For 12 crystals of space group P4/mmm that contain copper, the formation energy and net spin moment per atom were computed with PBE+U, using VASP 6.6.1. The results are given in the table. Unlike the other columns, the mean atomic mass follows from the chemical formula and needs no calculation.

```
crystal       formation energy (eV/atom)  net moment per atom (μB)  mean atomic mass (u)
Eu4Ga8In8Cu3                       −0.26                     0.000                    99
K3NiCu2F9                          −2.47                     0.133                    32
Cs3MnCu2F9                         −2.52                     0.200                    50
Rb3MnCu2F9                         −2.58                     0.200                    41
K3MnCu2F9                          −2.60                     0.200                    31
Cs4NiCuF8                          −2.61                     0.214                    58
Na4CrCuF8                          −2.65                     0.321                    26
Mg6MnCuO8                          −2.65                     0.270                    25
K4NiCuF8                           −2.66                     0.214                    31
K4MnCuF8                           −2.78                     0.424                    30
Rb4VCuF8                           −2.78                     0.258                    43
La4CrCuO8                          −3.19                     0.000                    57
```

Crystals with a larger net spin moment per atom mostly have a lower mean atomic mass, though this is a tendency and not a strict rule. Cs4NiCuF8 and K3NiCu2F9 go against this trend. Cs4NiCuF8 has the larger net spin moment per atom of the two (0.214 μB against 0.133 μB), yet its mean atomic mass (58 u) is higher than that of K3NiCu2F9 (32 u). Another exception is found for Rb4VCuF8 and K3MnCu2F9. With 0.258 μB, Rb4VCuF8 has a larger net spin moment per atom than K3MnCu2F9 with 0.200 μB, while the mean atomic mass of Rb4VCuF8 (43 u) is higher than that of K3MnCu2F9 (31 u). The 9 crystals that contain fluorine have a mean net spin moment per atom of 0.240 μB, compared with 0.090 μB for the others.